### Table of Fermi velocity and maximum atomic spin moment for crystals of two elements

Calculations with r2SCAN in VASP yield the Fermi velocity and maximum atomic spin moment for 17 crystals of two elements. These values make up the table.

```
crystal	mean Fermi velocity (×10⁵ m/s)	max. spin moment of an atom (μB)
SmH2 (fluorite)	0.5	5.4
CoF3 (ReO3 type)	2.0	3.3
MnAs (NiAs type)	5.6	3.8
TiAu2 (I4/mmm)	3.3	0.4
CoRu3 (P-6m2)	4.9	1.8
FeB (Cmcm)	3.9	2.0
Co2Rh (CdI2 type)	3.7	2.0
TaCo (WC type)	3.3	1.3
FeNi (Pmma)	4.7	3.0
HfCo (CsCl type)	5.6	1.4
FeAg3 (Fm-3m)	4.5	3.2
MnSb (NiAs type)	5.8	3.9
TaCo (CsCl type)	4.7	1.7
VRh (CsCl type)	3.3	1.6
NdO (rock salt)	3.2	3.0
TiIn (WC type)	3.8	0.9
VCl2 (fluorite)	1.7	2.8
```

The Fermi velocity does not follow the maximum atomic spin moment in any evident way. Of all crystals in the table, SmH2 has the largest maximum atomic spin moment, at 5.4 μB. The smallest maximum atomic spin moment belongs to TiAu2, at 0.4 μB.